Minimum direct gap and lattice parameter a of crystals of space group P4mm that contain oxygen

These 13 crystals of space group P4mm that contain oxygen are listed with their minimum direct gap and lattice parameter a, which we calculated with rev-vdW-DF2 in VASP 6.6.1. Mean atomic mass is read off the composition, so it is not a result of the runs.

\begin{tabular}{lrrr}
\hline
crystal & mean atomic mass (u) & minimum direct gap (eV) & a (Å) \\
\hline
TiGeO3 & 33.7 & 2.67 & 3.748 \\
CdSn5O6 & 66.8 & 1.06 & 3.898 \\
PtGeO2 & 74.9 & 0.94 & 3.925 \\
MgZnSnO3 & 42.7 & 1.64 & 3.923 \\
MgSnO3 & 38.2 & 1.31 & 3.733 \\
ZnGeO2 & 42.5 & 2.06 & 3.789 \\
MgSn3O4 & 55.6 & 1.82 & 3.870 \\
GaTlO2 & 76.5 & 1.45 & 3.772 \\
AlBiO3 & 56.8 & 2.49 & 3.643 \\
ZnSn2O3 & 58.5 & 1.56 & 3.873 \\
Mg2CdPbO4 & 54.0 & 1.02 & 4.001 \\
CaCdSnO3 & 53.2 & 0.94 & 4.117 \\
MgCd2Sn3O6 & 58.4 & 0.80 & 4.052 \\
\hline
\end{tabular}

As the lattice parameter a goes up, the minimum direct gap mostly goes down. MgSn3O4 breaks this: its lattice parameter a is larger than that of MgSnO3, 3.870 Å against 3.733 Å, yet its minimum direct gap is larger, 1.82 eV against 1.31 eV. Compare TiGeO3 and MgSnO3: the lattice parameter a is almost equal (3.748 Å against 3.733 Å), the minimum direct gap is not (2.67 eV against 1.31 eV). Averaged over the 4 crystals that contain cadmium, the lattice parameter a is 4.017 Å, against 3.808 Å for the rest.